### Results for crystals of space group I4/mmm: Young's modulus and elastic constant C44

Listed below are 14 crystals of space group I4/mmm with their Young's modulus and elastic constant C44. All values were computed with EAM using LAMMPS 22 Jul 2025.

| crystal | Young's modulus (GPa) | C44 (GPa) |
|---|---|---|
| Al3Ag | 73 | 32 |
| AlAg8 | 81 | 45 |
| CuAg3 | 97 | 55 |
| Co2Ag | 138 | 78 |
| CoCu8 | 136 | 80 |
| CoCu3 | 146 | 87 |
| CuPt8 | 200 | 92 |
| Co3Pd2 | 157 | 94 |
| TaCo2W2 | 212 | 97 |
| Al2CoNi | 226 | 109 |
| FeCo4Ni4 | 181 | 110 |
| Fe4Co3Ni | 165 | 123 |
| TaW2Mo2 | 316 | 124 |
| Ni8W | 193 | 140 |

Where the Young's modulus is higher, the elastic constant C44 is mostly higher too. Compare CuPt8 and Fe4Co3Ni. The Young's modulus is higher for CuPt8 (200 GPa) than for Fe4Co3Ni (165 GPa), while the elastic constant C44 is lower for CuPt8 (92 GPa) than for Fe4Co3Ni (123 GPa). At the two ends of the range in Young's modulus stand TaW2Mo2, with 316 GPa, and Al3Ag, with 73 GPa. Crystals that contain silver, 4 in number, show a mean Young's modulus of 97 GPa, while the others show 193 GPa.